Point defects in crystals that contain molybdenum, calculated change in volume per atom and distance to the site's neighbours

For 16 point defects in crystals that contain molybdenum, the change in volume per atom and distance to the site's neighbours below were calculated with PET-OMat-S using UPET.

| crystal | crystal structure | defect | change in volume (%) | mean distance to neighbours (Å) |
|---|---|---|---|---|
| TiAlMo2C2 | P6_3/mmc | 25% V | -1.28 | 2.0241 |
| WMoN2 | P-3m1 | V-doped, cell of 36 atoms | -0.74 | 2.1498 |
| HfV2MoO8 | Cmmm | Ni-doped, cell of 24 atoms | -0.60 | 2.0890 |
| Al10WMo | P312 | Fe-doped, cell of 48 atoms | -0.56 | 2.7383 |
| MoAs | I4_1md | 5.56% P, +0.5% biaxial strain in the (001) plane | -0.43 | 2.4831 |
| IrMo3 | Pm-3n | 12.5% Pt | 0.13 | 2.7987 |
| Sr2NiMoO6 | I4/m | 16.7% N | 0.13 | 1.9205 |
| HfMoN2 | P-6m2 | 11.1% Zr | 0.19 | 2.2848 |
| CaMoO4 | I4_1/a | Na-doped, cell of 48 atoms | 0.36 | 2.5605 |
| Pt2MoSi3 | Pmc2_1 | Ge-doped, cell of 24 atoms | 0.69 | 2.6484 |
| MoO3 | ReO3 type | Ta-doped, cell of 32 atoms | 1.19 | 1.9668 |
| Mo3Ge | Pm-3n | In-doped, cell of 32 atoms | 1.20 | 2.8306 |
| Ca2WMoO8 | C2 | 6.25% N | 1.27 | 1.8808 |
| TaMo3N4 | P-6m2 | 25% C | 1.31 | 2.2032 |
| TiMoN2 | P-6m2 | 25% Sn | 4.12 | 2.1250 |
| TaMo2C3 | P-6m2 | 16.7% S | 5.70 | 2.4952 |

The change in volume per atom ranges from -1.28 % for TiAlMo2C2 with 25% V to 5.70 % for TaMo2C3 with 16.7% S. In this table, the change in volume per atom does not follow the distance to the site's neighbours in any clear way.